## Crystals of space group C2/m that contain oxygen: net spin moment per atom and band gap

I calculated the net spin moment per atom and band gap of 6 crystals of space group C2/m that contain oxygen with optB86b-vdW. The program used was VASP. The results are collected in the table. The structures used here come from an earlier relaxation with r2SCAN. The mean atomic mass follows from the formula alone. No calculation was needed for it.

```
crystal    net moment per atom (μB)  band gap (eV)  mean atomic mass (u)
MnH4Cl2O2                     0.556          1.654                 17.99
Na2MnO3                       0.500          1.291                 24.82
MnH4Br2O2                     0.556          1.584                 27.86
Ca2PtRhO6                     0.103          0.000                 47.41
Na2IrO3                       0.171          0.000                 47.70
Sr4MnPdO6                     0.318          0.000                 50.65
```

Crystals with a larger band gap tend to have a larger net spin moment per atom as well. This is a general trend and not a strict rule.